What follows is a table of effective hole mass and band gap for 6 crystals that contain aluminium, computed with Quantum ESPRESSO at the AM05 level. The crystal structures used here had already been relaxed with PBE before these calculations were run. No calculation is needed for the mean atomic mass, which is obtained from the composition given by the formula.

```
crystal            mean atomic mass (u)  hole mass (mₑ)  band gap (eV)
Sc2AlBiO6 (R32)                   42.19           3.679            1.7
Y2AlInN4 (I-4m2)                  46.96           0.830            1.5
Al4As3P (Cm)                      45.46           0.248            1.4
Al3Ga2As5 (I-4m2)                 59.50           0.149            0.9
AlIn2AsP2 (P3m1)                  65.58           0.139            0.7
Al4Sb3As (P-43m)                  68.52           0.160            0.7
```

Across the table, crystals with a higher mean atomic mass tend to have a smaller band gap, although the trend is not strict. An example that runs the other way is Y2AlInN4, whose mean atomic mass of 46.96 u is higher than the 45.46 u of Al4As3P, while its band gap, 1.5 eV, is larger than the 1.4 eV found for Al4As3P.